# Point defects in crystals that contain tin: calculated outward shift of the neighbours, density of states near the Fermi level and defect formation energy

This table contains 10 point defects in crystals that contain tin. Their outward shift of the neighbours, density of states near the Fermi level and defect formation energy were computed in the unnamed code with r2SCAN.

| crystal | crystal structure | defect | mean outward shift of neighbours (Å) | DOS within 0.4 eV of the Fermi level (states/eV per atom) | defect formation energy (eV) |
|---|---|---|---|---|---|
| TaSn2 | I4/mcm | Sn-on-Ta antisite, cell of 24 atoms | 0.13 | 0.5 | 0.91 |
| Ge2Sn3C | P3m1 | Ge-on-C antisite, cell of 24 atoms | 0.27 | 0.1 | -2.66 |
| Si3Ge2SnC2 | P3m1 | C vacancy (next to 3 Si and 1 Sn), cell of 31 atoms | -0.05 | 0.2 | 0.24 |
| CoCuSn2 | P-3m1 | Co vacancy, cell of 35 atoms | 0.00 | 0.6 | 0.06 |
| Si3GeSn2C4 | R3m | Ge-on-C antisite (site 3 of 4), cell of 30 atoms | 0.27 | 0.1 | 0.07 |
| GeSn | zinc blende | Ge vacancy, cell of 31 atoms | -0.33 | 0.2 | 2.18 |
| Ge3Sn | P3m1 | Sn vacancy, cell of 35 atoms | -0.44 | 0.2 | 2.56 |
| Si4GeSn2C5 | Cm | C vacancy (site 4 of 5), cell of 35 atoms | -0.26 | 0.0 | 1.47 |
| Ni4CuAuSn2 | R-3m | Au-on-Ni antisite (next to 1 Au, 3 Cu, 6 Ni and 4 Sn), cell of 32 atoms | 0.05 | 0.5 | 0.74 |
| LiMg14Sn | Amm2 | Li-on-Mg antisite (site 7 of 7), cell of 32 atoms | -0.02 | 0.4 | -0.19 |

Crystals with a higher defect formation energy tend to have a smaller outward shift of the neighbours. Against the trend, a higher defect formation energy is found for the Sn-on-Ta antisite in TaSn2 than for the Li-on-Mg antisite in LiMg14Sn (0.91 eV and -0.19 eV), whereas the outward shift of the neighbours of the Sn-on-Ta antisite in TaSn2 is larger: 0.13 Å, compared with -0.02 Å. The defect formation energy ranges from -2.66 eV for the Ge-on-C antisite in Ge2Sn3C to 2.56 eV for the Sn vacancy in Ge3Sn. Neutral defects are considered throughout, with energies referred to the pure elements as the source and sink of the exchanged atoms.